## Data for crystals of space group I-4m2: density and volume per atom

In the table below, 10 crystals of space group I-4m2 are listed together with their density and volume per atom, which were calculated with PBE using VASP 6.6.1. Unlike the other columns, the mean atomic mass was not calculated but derived from the formula.

```
crystal   density (g/cm³)  volume per atom (Å³)  mean atomic mass (u)
HfC                 11.12                 14.22                    95
GaPt                 9.68                 22.72                   132
Cd2HgTe3             6.14                 36.42                   135
Zn2CdSe3             5.21                 25.52                    80
AlIn2Sb3             5.03                 34.24                   104
B3As2N               4.89                 11.10                    33
SnCl                 4.52                 28.29                    77
B5P                  2.86                  8.24                    14
B                    2.03                  8.86                    11
BF                   1.77                 13.98                    15
```

The largest volume per atom in the table is found for Cd2HgTe3 (36.42 Å³), the smallest for B5P (8.24 Å³). A higher mean atomic mass tends to go with a larger volume per atom in this table. This does not hold for HfC and SnCl. The mean atomic mass of HfC is higher (95 u against 77 u), but its volume per atom is smaller (14.22 Å³ against 28.29 Å³). For the 4 crystals that contain boron, the mean volume per atom is 10.54 Å³. For the remaining crystals it is 26.90 Å³.